We start from a table of 14 crystals that contain cadmium. For each one it gives the density, density of states near the Fermi level, band gap and volume per atom, as calculated with r2SCAN in the unnamed code.

| crystal | structure | density (g/cm³) | DOS within 0.2 eV of the Fermi level (states/eV per atom) | band gap (eV) | volume per atom (Å³) |
|---|---|---|---|---|---|
| CdSnSe2 | P4/mmm | 6.5 | 0.2 | 0.000 | 24.966 |
| MgCd2CoO4 | P3m1 | 5.5 | 0.1 | 0.000 | 13.951 |
| Zn2CdSb2 | P-3m1 | 6.7 | 0.2 | 0.000 | 24.111 |
| ScCdGe | P6_3mc | 6.5 | 0.4 | 0.000 | 19.671 |
| NbCd3 | Cu3Au type | 9.2 | 0.4 | 0.000 | 19.484 |
| In2CdSnO6 | P-6m2 | 6.7 | 0.1 | 0.000 | 13.755 |
| CdAg | CsCl type | 9.8 | 0.2 | 0.000 | 18.688 |
| KCd4As3 | R-3m | 5.6 | 0.0 | 0.000 | 26.422 |
| ZrCdO3 | cubic perovskite | 6.1 | 0.2 | 0.000 | 13.787 |
| Ti3CdC | Pm-3m | 5.9 | 0.7 | 0.000 | 15.055 |
| Cd3HgSe4 | R-3m | 7.6 | 0.3 | 0.000 | 23.192 |
| ZnCdCu2O4 | P4/mmm | 7.3 | 0.5 | 0.000 | 10.458 |
| MgCd | CsCl type | 5.4 | 0.3 | 0.000 | 20.914 |
| ZnCd | CsCl type | 8.1 | 0.3 | 0.000 | 18.307 |

In this set, no crystal has a volume per atom above that of KCd4As3 (26.422 Å³), and none has one below that of ZnCdCu2O4 (10.458 Å³). Knowing the density of states near the Fermi level of a crystal here tells us little about its volume per atom.